The table below gives the distance to the site's neighbours and change in volume per atom of 8 point defects in crystals that contain indium, calculated with PBEsol in the unnamed plane-wave code.

```
crystal     crystal structure                      defect  mean distance to neighbours (Å)  change in volume (%)
Ca2In8Ag               P4/mmm  Zn-doped, cell of 44 atoms                             3.20                -0.948
In4Te3                   R-3m                    16.7% Cl                             3.13                 1.142
In2Ag                  I4/mcm  Au-doped, cell of 24 atoms                             2.91                -0.089
GaIn7Sb7As                 Cm  Se-doped, cell of 32 atoms                             2.79                -0.228
GaInSb2                  P3m1  Cd-doped, cell of 36 atoms                             2.75                -0.466
InCdSbTe                  R3m  Si-doped, cell of 28 atoms                             2.57                -2.061
AlIn2AsN2                  Pm                    12.5% Se                             2.55                 7.526
InCuSe2                 I-42d  Re-doped, cell of 32 atoms                             2.39                -1.722
```

Within this set of crystals, the change in volume per atom cannot be read off from the distance to the site's neighbours. The change in volume per atom ranges from -2.061 % for Si-doped InCdSbTe to 7.526 % for AlIn2AsN2 with 12.5% Se. Although their distances to the site's neighbours are almost equal, at 2.57 Å and 2.55 Å, Si-doped InCdSbTe and AlIn2AsN2 with 12.5% Se differ clearly in change in volume per atom: -2.061 % against 7.526 %.